## Computed band gap and effective electron mass, crystals that contain carbon

This table holds the band gap and effective electron mass of 12 crystals that contain carbon, calculated with GLLB-SC in GPAW. The geometries come from an earlier relaxation with PBEsol.

```
crystal      structure  band gap (eV)  electron mass (mₑ)
CaC2            I4/mmm          2.879                0.48
Zr3SnC4          P-43m          1.210                0.30
CO2               C2/c         10.810                1.14
TiSiC2             R3m          2.348                0.88
HfSi4C5            I-4          3.126                0.91
TiSi3C4           P3m1          1.997                0.53
CO2             P3_221         10.062                1.31
Hf2Si3C5          P3m1          2.211                0.85
BaCO3             Pnma          8.069                1.28
K2PdC2           P-3m1          3.208                0.47
Cs2LiIrC6N6      Fm-3m          8.112                1.55
Si5PbC6             Cm          1.517                0.33
```

I get the largest effective electron mass for Cs2LiIrC6N6, at 1.55 mₑ, and the smallest effective electron mass for Zr3SnC4, at 0.30 mₑ. On the whole, the effective electron mass is larger where the band gap is larger. One pair that does not fit is K2PdC2 (band gap 3.208 eV, effective electron mass 0.47 mₑ) and TiSiC2 (band gap 2.348 eV, effective electron mass 0.88 mₑ). The band gap of K2PdC2 is larger, and still its effective electron mass is smaller. The 3 crystals that contain oxygen have a mean effective electron mass of 1.24 mₑ, the others one of 0.70 mₑ.